Table of films with (110) faces with mean nearest-neighbour distance and work function

Below are 12 films with (110) faces. The columns give their mean nearest-neighbour distance and work function. These values come from PBE calculations in CP2K.

```
crystal	crystal structure	film	mean nearest-neighbour distance (Å)	work function (eV)
GePb(110)	zinc blende	6.8 Å	2.817	4.6
Mo(110)	–	9 Å, Mo at the surface	2.688	4.8
MgSc6Al3Ag2(110)	–	7 Å, Ag at the surface	2.913	3.8
InN(110)	rock salt	6.6 Å	2.243	4.6
Al2NiCu(110)	P4/mmm	6.1 Å	2.498	4.6
Al4Ni(110)	I4/m	13.0 Å	2.515	4.4
Nb(110)	bcc	18.7 Å	2.829	4.6
GaAlAs2(110)	P4/mmm	5.4 Å	2.567	5.0
Sn(110)	I4_1/amd	6.3 Å	3.040	4.0
Ti2CN(110)	P4/mmm	4.2 Å	2.074	3.2
Li2Au5(110)	C2/m	8.0 Å	2.708	4.5
ScInN2(110)	P4/mmm	6.8 Å	2.249	3.9
```

There is no clear trend of the work function with the mean nearest-neighbour distance in this table. Of all crystals here, GaAlAs2(110) has the largest work function. Its value is 5.0 eV. The smallest work function is that of Ti2CN(110), at 3.2 eV. Among the crystals here, 3 contain nitrogen. For these, the work function averages 3.9 eV. For all others it averages 4.5 eV.